10 crystals with the wurtzite structure. Columns: minimum optical phonon frequency and lattice parameter a. Values calculated with PBE+D3(BJ), run in CP2K 2026.2.

| crystal | min. optical phonon at Γ (cm⁻¹) | a (Å) |
|---|---|---|
| SiC | 262.07 | 3.065 |
| ZnO | 78.88 | 3.261 |
| InN | 81.92 | 3.571 |
| ZnS | 62.93 | 3.803 |
| ZnSe | 44.22 | 4.005 |
| GaAs | -41.22 | 4.017 |
| ZnTe | 39.87 | 4.309 |
| CdSe | 26.03 | 4.343 |
| CdTe | 21.47 | 4.614 |
| InSb | 20.80 | 4.629 |

In most rows a higher minimum optical phonon frequency goes with a smaller lattice parameter a. Exception: CdSe has the higher minimum optical phonon frequency (26.03 cm⁻¹ vs -41.22 cm⁻¹ for GaAs), but its lattice parameter a is larger (4.343 Å vs 4.017 Å). Convention for the table: imaginary phonon frequencies are given with a negative sign. Their presence indicates that the structure is not stable in this form.